# Computed mean nearest-neighbour distance and density for crystals that contain lead

For 10 crystals that contain lead, we calculated the mean nearest-neighbour distance and density with PET-OMAD-S in UPET, and the results are collected in the table below. The mean atomic mass is not a calculated quantity but follows directly from the chemical formula.

| crystal | structure | mean atomic mass (u) | mean nearest-neighbour distance (Å) | density (g/cm³) |
|---|---|---|---|---|
| ZnCu2PbS4 | I-4 | 66.0 | 2.31 | 5.438 |
| ScTaPb2S6 | C2/m | 83.3 | 2.53 | 6.241 |
| Sn2Pb3S5 | C2/m | 101.9 | 2.89 | 6.809 |
| SiGePb2 | Pmm2 | 128.8 | 2.58 | 7.017 |
| V2Pb3O8 | C2 | 65.5 | 1.88 | 7.294 |
| Ba2ZrPbO6 | P4/mmm | 66.9 | 2.27 | 7.330 |
| CdPbH4 | P4/mmm | 53.9 | 2.22 | 7.398 |
| Pb4TeS3 | C2/m | 131.6 | 2.98 | 7.932 |
| PbTe | WC type | 167.4 | 3.25 | 8.222 |
| PbSb | WC type | 164.5 | 3.39 | 9.684 |

Among the crystals listed, the largest mean nearest-neighbour distance is found for PbSb, at 3.39 Å, while V2Pb3O8 has the smallest, at 1.88 Å. Crystals with a higher mean atomic mass tend to have a larger mean nearest-neighbour distance as well. For SiGePb2 and Sn2Pb3S5, the trend does not hold: the mean atomic mass is 128.8 u for SiGePb2 and 101.9 u for Sn2Pb3S5, whereas the mean nearest-neighbour distance is 2.58 Å and 2.89 Å, respectively, so the mean nearest-neighbour distance of SiGePb2 is smaller.